Table of calculated net spin moment per atom and degree of spin polarisation near the Fermi level: crystals that contain bismuth

Below are 12 crystals that contain bismuth, each with its net spin moment per atom and degree of spin polarisation near the Fermi level as calculated with r2SCAN in VASP. All calculations use structures relaxed beforehand with PBEsol.

| crystal | net moment per atom (μB) | degree of spin polarisation (%) |
|---|---|---|
| YGaFe3Bi (P-6m2) | 1.133 | 11 |
| BaCaMn2Bi4 (P4mm) | 1.086 | 22 |
| CaCoNiBi2 (I-4m2) | 0.345 | 23 |
| Mn2Cu2BiAs (P4mm) | 1.449 | 27 |
| LaFe2BiO6 (R32) | 0.866 | 35 |
| TiFe2BiO6 (C2/m) | 0.527 | 53 |
| CrMoBiSb3 (Pm) | 0.800 | 57 |
| Ca2ZrMnBi4 (P-4m2) | 0.359 | 58 |
| Ca2ScMnBi4 (P-4m2) | 0.486 | 60 |
| InCo6BiN2 (P4/mmm) | 0.628 | 61 |
| SmInRh2Bi (I4mm) | 1.186 | 62 |
| LiTbBi (half-Heusler) | 1.925 | 85 |

LiTbBi has the highest degree of spin polarisation near the Fermi level in the table, at 85 %, and YGaFe3Bi the lowest, at 11 %. Sorting by net spin moment per atom leaves the degree of spin polarisation near the Fermi level without a recognizable pattern.